## Computed longitudinal speed of sound, shear modulus and density for a set of crystals of space group Im-3m

The table below summarises the longitudinal speed of sound, shear modulus and density of 7 crystals of space group Im-3m. All values were obtained from MACE-MPA-0 calculations performed in MACE.

| crystal | longitudinal speed of sound (km/s) | shear modulus (GPa) | density (g/cm³) |
|---|---|---|---|
| Ta3NbRh12 | 6.049 | 147.7 | 13.041 |
| Mn3FeRu12 | 6.426 | 150.6 | 11.042 |
| Ba3SrHf4O12 | 5.990 | 92.9 | 7.938 |
| V7Ru | 6.462 | 65.1 | 7.038 |
| Ga4Co | 4.768 | 47.1 | 6.646 |
| Cs4SnPb3Br12 | 2.697 | 8.2 | 4.315 |
| Ca12SiSn3O4 | 5.905 | 43.5 | 3.389 |

Values of the density range from 3.389 g/cm³ for Ca12SiSn3O4 to 13.041 g/cm³ for Ta3NbRh12. On the whole, the data show a positive tendency, with a higher density mostly found alongside a higher shear modulus. Mn3FeRu12 and Ta3NbRh12 run counter to this tendency. The shear modulus of Mn3FeRu12 (150.6 GPa) exceeds that of Ta3NbRh12 (147.7 GPa), whereas the density of Mn3FeRu12 (11.042 g/cm³) is lower than that of Ta3NbRh12 (13.041 g/cm³).